Calculations with MACE-MPA-0, performed in MACE, provide the volume per atom, density and formation energy of the 7 crystals with the zinc-blende structure that contain silicon tabulated below. Unlike the other columns, the mean atomic mass is derived from the formula alone and not from the calculations.

<table>
<tr><th>crystal</th><th>volume per atom (Å³)</th><th>density (g/cm³)</th><th>formation energy (eV/atom)</th><th>mean atomic mass (u)</th></tr>
<tr><td>NbSi</td><td>24.25</td><td>4.1</td><td>0.7935</td><td>60.5</td></tr>
<tr><td>CoSi</td><td>16.89</td><td>4.3</td><td>0.3721</td><td>43.5</td></tr>
<tr><td>NiSi</td><td>17.13</td><td>4.2</td><td>0.2718</td><td>43.4</td></tr>
<tr><td>MnSi</td><td>18.84</td><td>3.7</td><td>0.6666</td><td>41.5</td></tr>
<tr><td>CrSi</td><td>20.32</td><td>3.3</td><td>1.0000</td><td>40.0</td></tr>
<tr><td>VSi</td><td>22.42</td><td>2.9</td><td>0.9671</td><td>39.5</td></tr>
<tr><td>SiC</td><td>10.55</td><td>3.2</td><td>−0.2779</td><td>20.0</td></tr>
</table>

The formation energy and the volume per atom show a broad tendency to go together. Crystals with a higher formation energy mostly also have a larger volume per atom. Against this tendency, CrSi has a higher formation energy than NbSi (1.0000 eV/atom and 0.7935 eV/atom) but a smaller volume per atom (20.32 Å³ and 24.25 Å³). The volume per atom ranges from 10.55 Å³ for SiC to 24.25 Å³ for NbSi.